## Single layers: band gap and energy above the bulk

For this table we took 9 single layers and ran PBE+D3(BJ) calculations in GPAW to get their band gap and energy above the bulk.

| crystal | band gap (eV) | energy above the bulk (J/m²) |
|---|---|---|
| Ga2In2Se3S | 1.8 | 0.299 |
| BNO2 | 0.4 | 0.230 |
| ZrHf2TeSe5 | 0.0 | 0.435 |
| TiWMo2Te8 | 0.0 | 0.702 |
| GeSnBi4Se8 | 0.0 | 0.439 |
| ZrPtP2F2 | 0.0 | 0.354 |
| Ti2SeS2 | 0.0 | 0.427 |
| HfTeSe | 0.0 | 0.452 |
| Ta2PdSe5 | 0.0 | 0.505 |

Of all the crystals, TiWMo2Te8 had the highest energy above the bulk, 0.702 J/m², and BNO2 had the lowest energy above the bulk, 0.230 J/m². As a tendency rather than a strict rule, the crystals with the larger band gaps had the lower energies above the bulk. One exception was Ga2In2Se3S against BNO2. Ga2In2Se3S had the larger band gap (1.8 eV against 0.4 eV), yet its energy above the bulk was higher, 0.299 J/m² against 0.230 J/m².